Below are maximum atomic spin moment and maximum gap near the Fermi level of 6 silver-doped crystals, all computed with LDA in CP2K. Structural relaxation used a different method, r2SCAN.

```json
[
  {"crystal": "Mg7ZnS8", "crystal structure": "Cmmm", "defect": "Ag-doped, cell of 48 atoms", "max. spin moment of an atom (μB)": 0.18, "max. gap near the Fermi level (eV)": 0.99},
  {"crystal": "TiO2", "crystal structure": "I4_1/amd", "defect": "Ag-doped, cell of 30 atoms", "max. spin moment of an atom (μB)": 0.28, "max. gap near the Fermi level (eV)": 0.99},
  {"crystal": "GaN", "crystal structure": "zinc blende", "defect": "Ag-doped, cell of 32 atoms", "max. spin moment of an atom (μB)": 0.33, "max. gap near the Fermi level (eV)": 1.02},
  {"crystal": "ZnMoO4", "crystal structure": "P2/c", "defect": "Ag-doped, cell of 24 atoms", "max. spin moment of an atom (μB)": 0.39, "max. gap near the Fermi level (eV)": 1.12},
  {"crystal": "TiZnO3", "crystal structure": "R-3", "defect": "Ag-doped, cell of 40 atoms", "max. spin moment of an atom (μB)": 0.39, "max. gap near the Fermi level (eV)": 2.10},
  {"crystal": "MgMoO4", "crystal structure": "C2/m", "defect": "Ag-doped, cell of 24 atoms", "max. spin moment of an atom (μB)": 0.44, "max. gap near the Fermi level (eV)": 2.41}
]
```

The maximum atomic spin moment is mostly larger where the maximum gap near the Fermi level is larger.